Below are the elastic constant C12, band gap, elastic constant C11 and elastic constant C33 of 9 crystals that contain oxygen, each calculated with r2SCAN using the unnamed code.

| crystal | structure | C12 (GPa) | band gap (eV) | C11 (GPa) | C33 (GPa) |
|---|---|---|---|---|---|
| HfO2 | P4_2/nmc | 247.2 | 5.3 | 396.0 | 317.9 |
| ScAlGa2O6 | R3 | 180.2 | 4.8 | 394.3 | 338.1 |
| ZrO2 | P4_2/nmc | 228.5 | 4.6 | 375.8 | 301.0 |
| Sr2HfNbO6 | P4/mmm | 82.5 | 0.0 | 373.6 | 357.0 |
| HfNiO3 | R-3 | 174.7 | 2.8 | 309.9 | 250.3 |
| Rb2KTa3O9 | P3m1 | 103.8 | 2.8 | 273.1 | 276.0 |
| CaZnO2 | P-6m2 | 118.7 | 1.3 | 144.9 | 222.9 |
| WPbO4 | I4_1/amd | 33.5 | 4.0 | 116.4 | 141.7 |
| RbKSn2O3 | R-3m | 24.7 | 1.4 | 88.3 | 43.0 |

Of all entries, HfO2 shows the largest band gap, 5.3 eV. At the other end is Sr2HfNbO6, with 0.0 eV. I see a tendency for a larger band gap to go with a higher elastic constant C12. It is not without exceptions. Compare WPbO4 with CaZnO2: WPbO4 has the larger band gap (4.0 eV versus 1.3 eV), but an elastic constant C12 (33.5 GPa) that is lower than that of CaZnO2 (118.7 GPa). RbKSn2O3 compared with Sr2HfNbO6 is a further case. Its band gap is larger (1.4 eV vs. 0.0 eV), and its elastic constant C12 is nevertheless lower (24.7 GPa vs. 82.5 GPa).